## Point defects in crystals that contain carbon: maximum shift of a host atom and outward shift of the neighbours

Calculated values of maximum shift of a host atom and outward shift of the neighbours for 9 point defects in crystals that contain carbon follow. All runs used r2SCAN in VASP 6.6.1.

```
crystal    crystal structure                                                     defect  max. shift of a host atom (Å)  mean outward shift of neighbours (Å)
Si2GeSnC2                 Cm        C vacancy (next to 3 Si and 1 Sn), cell of 35 atoms                           0.47                                  −0.1
Ti4CN3                  Cmmm            C-on-N antisite (site 1 of 2), cell of 32 atoms                           0.03                                   0.0
B13C2                   R-3m    C-on-B antisite (next to 5 B and 1 C), cell of 30 atoms                           0.12                                   0.0
NbWC2                  P-6m2                                W vacancy, cell of 31 atoms                           0.14                                   0.0
Re2C                P6_3/mmc                               Re vacancy, cell of 23 atoms                           0.12                                   0.0
TaC                rock salt                                C vacancy, cell of 31 atoms                           0.02                                   0.0
Hf2TaC3                 Immm                  C vacancy (site 1 of 2), cell of 29 atoms                           0.10                                   0.1
TiTaNbC3                I4mm  C vacancy (next to 1 Nb, 1 Ta and 4 Ti), cell of 29 atoms                           0.16                                   0.1
MoSi2C3                 P3m1                 Mo vacancy (site 1 of 2), cell of 47 atoms                           0.21                                   0.1
```

Knowing the outward shift of the neighbours of a crystal in this table says little about its maximum shift of a host atom. The maximum shift of a host atom ranges from 0.02 Å for the C vacancy in TaC to 0.47 Å for the C vacancy in Si2GeSnC2.